# Crystals of three elements: computed minimum direct gap, volume per atom and density

Below are 10 crystals of three elements with their minimum direct gap, volume per atom and density. The values were calculated with optB88-vdW, using SIESTA 5.4.2. The mean atomic masses are taken from the formulas and were not calculated.

```
crystal,structure,minimum direct gap (eV),volume per atom (Å³),density (g/cm³),mean atomic mass (u)
Al2InN3,P3m1,1.249,12.5,4.675,35.1
MnBiS3,C2/m,0.677,22.3,5.364,72.0
SrZrO3,cubic perovskite,3.602,14.5,5.209,45.4
HfSnS4,P-3m1,1.521,22.9,5.153,70.9
In4Se3S,P3m1,0.195,30.0,5.035,91.0
Bi2SO2,R-3m,1.602,19.7,8.110,96.4
GaBiO3,cubic perovskite,1.891,12.0,9.048,65.3
LaAlO3,Imma,3.847,11.2,6.346,42.8
Al3InP4,P-43m,1.805,22.5,2.952,40.0
ZrSeS,P2/m,0.644,24.2,4.633,67.4
```

The volume per atom ranges from 11.2 Å³ for LaAlO3 to 30.0 Å³ for In4Se3S. On the whole, the minimum direct gap is smaller where the volume per atom is larger. Compare Al3InP4 with Al2InN3: volume per atom 22.5 Å³ against 12.5 Å³, minimum direct gap 1.805 eV against 1.249 eV. The volume per atom of Al3InP4 is larger, and still its minimum direct gap is larger. The same kind of exception occurs for HfSnS4 and MnBiS3. Although HfSnS4 has the larger volume per atom of the two (22.9 Å³ against 22.3 Å³), its minimum direct gap is larger: 1.521 eV against 0.677 eV.